The table lists the elastic constant C44, elastic constant C12 and density of 9 crystals that contain arsenic, calculated with PET-OMAD-S in UPET 0.3.1. The mean atomic mass is not a calculated result but follows directly from the formula.

| crystal | structure | C44 (GPa) | mean atomic mass (u) | C12 (GPa) | density (g/cm³) |
|---|---|---|---|---|---|
| TiAs | rock salt | 41.7 | 61.39 | 41 | 6.1 |
| Cu3As | Cu3Au type | 34.3 | 66.39 | 102 | 8.7 |
| MgAgAs | half-Heusler | 24.9 | 69.03 | 72 | 5.8 |
| CdGeAsP | R3m | 22.6 | 72.73 | 65 | 5.0 |
| AlIn2As2P | P3m1 | 25.4 | 72.91 | 41 | 4.8 |
| Mo2AsP | P-6m2 | 147.3 | 74.45 | 119 | 8.3 |
| InAs | rock salt | 13.5 | 94.87 | 27 | 7.0 |
| Ag3As | Cu3Au type | 30.1 | 99.63 | 88 | 9.7 |
| In7Sb5As2 | R3m | 18.4 | 111.60 | 27 | 5.7 |

The largest and smallest values of elastic constant C44 are found for Mo2AsP (147.3 GPa) and InAs (13.5 GPa) respectively. The elastic constant C44 mostly increases along with the elastic constant C12, with some exceptions. The tendency does not hold for MgAgAs and TiAs. Although MgAgAs has a higher elastic constant C12 (72 GPa against 41 GPa), its elastic constant C44 is lower (24.9 GPa against 41.7 GPa). A mean elastic constant C44 of 65.1 GPa is found for the 3 crystals that contain phosphorus. The other crystals average 27.1 GPa.